Crystals of two elements: density of states near the Fermi level, mean nearest-neighbour distance and Fermi velocity

The table lists the density of states near the Fermi level, mean nearest-neighbour distance and Fermi velocity of 7 crystals of two elements, calculated with PW91 in VASP 6.6.1.

\begin{tabular}{lrrr}
\hline
crystal & DOS within 0.2 eV of the Fermi level (states/eV per atom) & mean nearest-neighbour distance (Å) & mean Fermi velocity (×10⁵ m/s) \\
\hline
MgB2 (P6/mmm) & 0.23 & 2.0166 & 8.291 \\
Li2Zn (R3m) & 0.40 & 2.8002 & 8.068 \\
InP (rock salt) & 0.56 & 2.7712 & 7.051 \\
TaMo (CsCl type) & 0.62 & 2.8005 & 7.652 \\
ScTe (NiAs type) & 0.81 & 2.9552 & 3.286 \\
TiAg (P-3m1) & 0.90 & 2.8396 & 2.390 \\
FePt3 (Cu3Au type) & 1.21 & 2.7699 & 2.980 \\
\hline
\end{tabular}

The Fermi velocity ranges from 2.390 ×10⁵ m/s for TiAg to 8.291 ×10⁵ m/s for MgB2. Fermi velocity and density of states near the Fermi level tend to run opposite ways: a higher Fermi velocity mostly means a lower density of states near the Fermi level. The tendency fails for TaMo compared with InP: Fermi velocity 7.652 ×10⁵ m/s against 7.051 ×10⁵ m/s, yet density of states near the Fermi level 0.62 states/eV per atom against 0.56 states/eV per atom, so its density of states near the Fermi level is higher despite its higher Fermi velocity.